Transverse speed of sound and mean nearest-neighbour distance in crystals of space group P-62m

For this comparison I took 11 crystals of space group P-62m and calculated their transverse speed of sound and mean nearest-neighbour distance with PET-MAD-S 1.6, using UPET 0.3.1.

```
crystal     transverse speed of sound (km/s)  mean nearest-neighbour distance (Å)
Hf3Ti2MoN6                             4.258                               2.1797
Hf3TiMo2N6                             4.030                               2.1821
TaNb4VN6                               4.773                               2.1952
Hf5SnC6                                3.166                               2.2134
ScIrSb                                 1.956                               2.7430
Ca3Ag3AsP2                             2.818                               2.7853
YAgSi                                  2.898                               2.7867
Ca3Ag3SbP2                             2.587                               2.8250
ScTi5                                  2.380                               2.9022
Mg5Cd                                  2.641                               3.1070
NaSrSb                                 2.364                               3.2513
```

As a rule of thumb, the transverse speed of sound and the mean nearest-neighbour distance pull in opposite directions here: where the transverse speed of sound is higher, the mean nearest-neighbour distance tends to be smaller. Mg5Cd and ScIrSb break the pattern. With 2.641 km/s, Mg5Cd has the higher transverse speed of sound (against 1.956 km/s for ScIrSb), while its mean nearest-neighbour distance of 3.1070 Å is larger than the 2.7430 Å of ScIrSb.